Calculated defect formation energy, gap between filled and empty levels, maximum shift of a host atom and outward shift of the neighbours for point defects in crystals that contain molybdenum

For this table we calculated the defect formation energy, gap between filled and empty levels, maximum shift of a host atom and outward shift of the neighbours of 9 point defects in crystals that contain molybdenum, using PBE+D3(BJ) as implemented in VASP 6.6.1.

```
crystal     crystal structure                                               defect  defect formation energy (eV)  gap between filled and empty levels (eV)  max. shift of a host atom (Å)  mean outward shift of neighbours (Å)
WMoSe4                  P-3m1                  Se-on-Mo antisite, cell of 36 atoms                          4.90                                     0.000                          0.193                                  0.14
WMoTe2S2                 P3m1  Mo vacancy (next to 3 S and 3 Te), cell of 35 atoms                          3.89                                     0.000                          0.202                                 -0.04
WMo2Se3S3                  Cm  Mo vacancy (next to 2 S and 4 Se), cell of 26 atoms                          6.01                                     0.000                          0.178                                 -0.03
WMoTeS3                  P3m1            W vacancy (next to 6 S), cell of 35 atoms                          5.70                                     0.088                          0.316                                  0.03
WMoSeS3                  P3m1            S vacancy (site 4 of 6), cell of 35 atoms                          3.32                                     0.179                          0.067                                  0.00
Mo2SeS3                  P3m1                         Se vacancy, cell of 23 atoms                          2.74                                     0.231                          0.056                                 -0.04
WMo3Se2S6                P3m1    S-on-Se antisite (next to 3 Mo), cell of 36 atoms                         -0.55                                     0.529                          0.031                                 -0.03
Mo4Te2Se5S                 Pm     S-on-Te antisite (site 1 of 2), cell of 24 atoms                         -1.29                                     0.577                          0.054                                 -0.05
WMoS4                     R3m                   W-on-Mo antisite, cell of 24 atoms                          0.16                                     0.839                          0.005                                  0.00
```

On the whole, defect formation energy and gap between filled and empty levels move in opposite directions here: a higher defect formation energy usually comes with a smaller gap between filled and empty levels. One exception is the W vacancy in WMoTeS3. Its defect formation energy is higher than that of the Mo vacancy in WMoTe2S2 (5.70 eV against 3.89 eV), yet its gap between filled and empty levels is larger (0.088 eV against 0.000 eV).